# Distance to the site's neighbours and change in volume per atom calculated for point defects in crystals that contain yttrium

The table lists the distance to the site's neighbours and change in volume per atom of 7 point defects in crystals that contain yttrium, as calculated with PBEsol in VASP.

| crystal | crystal structure | defect | mean distance to neighbours (Å) | change in volume (%) |
|---|---|---|---|---|
| YAl3 | P6_3/mmc | Zn-doped, cell of 24 atoms | 2.981 | -0.560 |
| YNi4B | P6/mmm | 25% C | 1.971 | -0.487 |
| YCuAs2 | P4/nmm | Si-doped, cell of 32 atoms | 2.841 | -0.175 |
| YSc2N3 | I4/mmm | Mg-doped, cell of 30 atoms | 2.365 | 0.013 |
| YSc5N6 | P-3m1 | Zr-doped, cell of 36 atoms | 2.234 | 0.182 |
| Y2Sc3N5 | Immm | 10% C | 2.342 | 1.104 |
| YBi2ClO4 | P4/mmm | I-doped, cell of 32 atoms | 3.609 | 2.936 |

The largest change in volume per atom in the table is found for I-doped YBi2ClO4 (2.936 %), the smallest for Zn-doped YAl3 (-0.560 %). Within this set of crystals, the distance to the site's neighbours shows no evident dependence on the change in volume per atom.